**Calculated band gaps for crystals that contain lithium**

Calculations with PBE0, run in PySCF 2.15.1, gave the band gaps of 7 crystals that contain lithium, which are listed in the table. The crystal structures had been relaxed beforehand with PBE. The mean atomic mass was derived from the formula of each crystal rather than calculated.

| crystal | structure | band gap (eV) | mean atomic mass (u) |
|---|---|---|---|
| Li2O | antifluorite | 7.53 | 10.0 |
| Li2S | antifluorite | 5.40 | 15.3 |
| Li2Se | antifluorite | 4.91 | 31.0 |
| Li2Te | antifluorite | 4.09 | 47.2 |
| Li2CuTeS3I | Cm | 2.76 | 53.5 |
| LiCuHgI4 | P222 | 2.12 | 111.2 |
| BaLiP | P-6m2 | 2.06 | 58.4 |

Of the crystals in the table, Li2O had the largest band gap, at 7.53 eV, and BaLiP the smallest band gap, at 2.06 eV. Crystals with a higher mean atomic mass mostly had a smaller band gap.

Against this tendency, LiCuHgI4 had a higher mean atomic mass than BaLiP (111.2 u against 58.4 u) but a band gap that was larger (2.12 eV against 2.06 eV). For Li2O 7.53 eV, Li2S 5.40 eV, Li2Se 4.91 eV, Li2Te 4.09 eV, which differed only in one element taken from further down the same group, the band gap fell at each step.